### Computed transverse speed of sound and density of crystals of space group Pm-3m

The table below lists the transverse speed of sound and density of 8 crystals of space group Pm-3m. All values were calculated with PET-MAD-S 1.6 in UPET.

```
crystal,transverse speed of sound (km/s),density (g/cm³)
CaB6,6.1,2.5
SrB6,5.5,3.5
BaB6,5.1,4.3
Ca3PF3,3.9,2.4
ZrIn3N4,3.6,8.1
Hf4CN3,3.4,13.5
ThSc3As4,3.1,6.0
TaMo3C4,3.0,10.1
```

Of the crystals listed, CaB6 has the highest transverse speed of sound, at 6.1 km/s, and TaMo3C4 has the lowest transverse speed of sound, at 3.0 km/s. The density and the transverse speed of sound tend to run in opposite directions here. Where the density is higher, the transverse speed of sound is mostly lower. Compare SrB6 with Ca3PF3: the density of SrB6 is higher (3.5 g/cm³ against 2.4 g/cm³), while its transverse speed of sound is higher (5.5 km/s against 3.9 km/s). This runs against the tendency. The values CaB6 6.1 km/s, SrB6 5.5 km/s, BaB6 5.1 km/s show the transverse speed of sound decreasing steadily as one element is replaced by the next heavier member of its group.